For 6 crystals that contain cobalt, the net spin moment per atom and minimum optical phonon frequency were obtained from PBEsol calculations carried out with GPAW, and the results are collected in the following table.

| crystal | structure | net moment per atom (μB) | min. optical phonon at Γ (cm⁻¹) |
|---|---|---|---|
| Al2CoPt | Heusler | 0.24 | 165.40 |
| YCo2 | cubic Laves | 0.57 | 118.28 |
| TiCo3 | Cu3Au type | 0.63 | 205.71 |
| NbCoSb | half-Heusler | 0.53 | 199.51 |
| Co3W | Cu3Au type | 0.14 | 160.53 |
| ZnCo | P6/mmm | 0.61 | 29.90 |

In these data the minimum optical phonon frequency shows no consistent dependence on the net spin moment per atom.